**Crystals of space group Pm-3n, calculated mean nearest-neighbour distance, density of states near the Fermi level and density**

This page collects calculated mean nearest-neighbour distance, density of states near the Fermi level and density for 10 crystals of space group Pm-3n. The calculations were carried out in GPAW 26.7.0 at the PBEsol level.

```
crystal	mean nearest-neighbour distance (Å)	DOS within 0.2 eV of the Fermi level (states/eV per atom)	density (g/cm³)
Ta3Ge	2.6366	1.09	15.2
V3Pt	2.4529	1.37	10.7
Cr3Si	2.3018	0.69	6.8
PtMo3	2.5513	1.01	13.2
VSi3	2.4344	0.59	4.2
Cr3Ge	2.3340	0.74	8.1
Mn3Ge	2.3072	1.40	8.8
V3Pb	2.5547	1.52	9.8
Cr3Sn	2.4362	0.92	8.6
Ti3Ir	2.5515	1.35	9.2
```

In general, the mean nearest-neighbour distance is larger where the density is higher. V3Pt and Ti3Ir go against this. Although the density of V3Pt (10.7 g/cm³) is higher than that of Ti3Ir (9.2 g/cm³), a smaller mean nearest-neighbour distance is obtained for V3Pt: 2.4529 Å against 2.5515 Å. The mean nearest-neighbour distance increases at every step down the group in the series Cr3Si 2.3018 Å, Cr3Ge 2.3340 Å, Cr3Sn 2.4362 Å. The largest mean nearest-neighbour distance in the table is found for Ta3Ge (2.6366 Å), the smallest for Cr3Si (2.3018 Å).